## Data brief on sheets that contain oxygen: ionisation energy, minimum direct gap and electron affinity

This brief covers 6 sheets that contain oxygen. The ionisation energy, minimum direct gap and electron affinity in the table come from my PBE+D3 calculations in CP2K. Structures had been relaxed with PBE+D3(BJ) prior to these runs.

```
crystal           form  ionisation energy (eV)  minimum direct gap (eV)  electron affinity (eV)
InClO     single layer                    7.73                      2.9                    5.09
CdBiClO2      2 layers                    7.02                      3.0                    4.02
Hg2GeO4       2 layers                    6.73                      2.5                    4.49
BiIO          3 layers                    6.28                      2.0                    4.67
ZnSn2O3       2 layers                    4.80                      1.6                    3.24
SnO           4 layers                    4.18                      1.8                    3.94
```

As a rule, the minimum direct gap is larger where the ionisation energy is higher, with some exceptions. I note an exception in InClO and CdBiClO2. The ionisation energy is 7.73 eV for InClO and 7.02 eV for CdBiClO2, and the minimum direct gap is 2.9 eV and 3.0 eV, so the minimum direct gap of InClO is smaller. For minimum direct gap, the range runs from 1.6 eV for ZnSn2O3 up to 3.0 eV for CdBiClO2.